Crystals that contain selenium compared by elastic constant C12 and Debye temperature

For 7 crystals that contain selenium the table gives elastic constant C12 and Debye temperature, each value calculated at the PET-OMat-S level with UPET.

```
crystal,structure,C12 (GPa),elastic Debye temperature (K)
Cd4SnSe5,I4/mmm,41.5,233
Sr2CrFeSe6,Fm-3m,42.6,99
MgZn4Se5,R3m,36.3,262
MgCuSe2,R3m,45.0,180
Mg3Se2S,I-4m2,27.6,273
CuSnTeSe,R3m,48.4,190
Mg4SnSe3S2,R-3m,38.5,355
```

- Of all the crystals here, the elastic constant C12 is highest for CuSnTeSe (48.4 GPa) and lowest for Mg3Se2S (27.6 GPa).
- On the whole, the higher the Debye temperature, the lower the elastic constant C12, as a rule rather than without fail.
- Compare CuSnTeSe with Sr2CrFeSe6. The Debye temperature is higher for CuSnTeSe (190 K against 99 K), but the elastic constant C12 of CuSnTeSe is higher (48.4 GPa against 42.6 GPa).
- Averaged over the 4 crystals that contain magnesium, the elastic constant C12 is 36.9 GPa. For the remaining ones it is 44.2 GPa.